Here we summarize PBEsol+DMFT calculations in w2dynamics 1.1.5 on the bands of Quantum ESPRESSO 7.5 of the maximum instantaneous d-shell moment and maximum lasting d-shell moment for 10 crystals that contain oxygen. Structure relaxation had been done separately, with HSE06. DMFT describes the paramagnet at 600 K. The mean atomic mass is included for reference and follows from the formula, not from any calculation.

| crystal | structure | mean atomic mass (u) | max. instantaneous moment of a d shell (μB) | max. lasting moment of a d shell (μB) |
|---|---|---|---|---|
| Ba2LuRuO6 | Fm-3m | 64.7 | 2.7 | 2.35 |
| TiGeN2O | Cc | 32.9 | 1.3 | 0.00 |
| La2MnCdO6 | R3 | 54.1 | 3.2 | 2.97 |
| Mg2HfTiO6 | R3 | 37.1 | 1.2 | 0.00 |
| CaNbNO2 | P4mm | 35.8 | 1.5 | 0.05 |
| La2InFeO6 | R-3 | 54.4 | 4.7 | 4.69 |
| Ag2MoO4 | spinel | 53.7 | 1.6 | 0.06 |
| Ag4WMoO8 | F-43m | 59.9 | 1.6 | 0.00 |
| TiZn2SnO6 | R3 | 39.3 | 1.2 | 0.00 |
| Au2MoO4 | spinel | 79.1 | 1.6 | 0.04 |

If you sort the crystals by maximum lasting d-shell moment, the maximum instantaneous d-shell moment mostly increases along with it, though a few crystals break the pattern. Compare CaNbNO2 and Ag4WMoO8. The maximum lasting d-shell moment is larger for CaNbNO2 (0.05 μB against 0.00 μB), but the maximum instantaneous d-shell moment of CaNbNO2 is smaller (1.5 μB against 1.6 μB), contrary to the trend.